**Transverse speed of sound, maximum zone-centre phonon frequency without LO shift and longitudinal speed of sound of crystals of space group Immm**

The following table contains calculated transverse speed of sound, maximum zone-centre phonon frequency without LO shift and longitudinal speed of sound for 13 crystals of space group Immm. All calculations used PET-OMAD-S and were run in UPET 0.3.1.

| crystal | transverse speed of sound (km/s) | max. phonon at Γ, no LO shift (cm⁻¹) | longitudinal speed of sound (km/s) |
|---|---|---|---|
| Ca2AgPd2 | 1.99 | 219.5 | 4.0 |
| Ca5Se4S | 3.03 | 262.4 | 5.1 |
| Zr2Hf3N5 | 3.61 | 561.4 | 6.3 |
| ZrTa6C7 | 3.41 | 670.2 | 6.1 |
| ScAl6Cu6 | 3.44 | 357.3 | 6.0 |
| Pb3SeS2 | 1.74 | 191.5 | 3.2 |
| CoW2B2 | 3.71 | 628.4 | 6.3 |
| VPt2 | 2.60 | 238.1 | 4.9 |
| SnPb4S5 | 1.87 | 214.0 | 3.5 |
| MgPb2S3 | 2.23 | 243.4 | 4.0 |
| Sc3In2N5 | 4.29 | 601.1 | 7.4 |
| Ta2SiGe | 2.29 | 387.0 | 4.7 |
| NiCu2 | 2.55 | 238.6 | 5.2 |

The values of maximum zone-centre phonon frequency without LO shift span the interval between 191.5 cm⁻¹, for Pb3SeS2, and 670.2 cm⁻¹, for ZrTa6C7. There is a broad tendency for the longitudinal speed of sound to increase with the maximum zone-centre phonon frequency without LO shift: entries with a higher maximum zone-centre phonon frequency without LO shift mostly show a higher longitudinal speed of sound.

Ta2SiGe and NiCu2 depart from this trend: Ta2SiGe has the higher maximum zone-centre phonon frequency without LO shift (387.0 cm⁻¹ against 238.6 cm⁻¹), yet its longitudinal speed of sound is lower (4.7 km/s against 5.2 km/s). Of the crystals listed, 4 contain sulfur. Their maximum zone-centre phonon frequency without LO shift averages 227.8 cm⁻¹, whereas the remaining crystals average 433.5 cm⁻¹.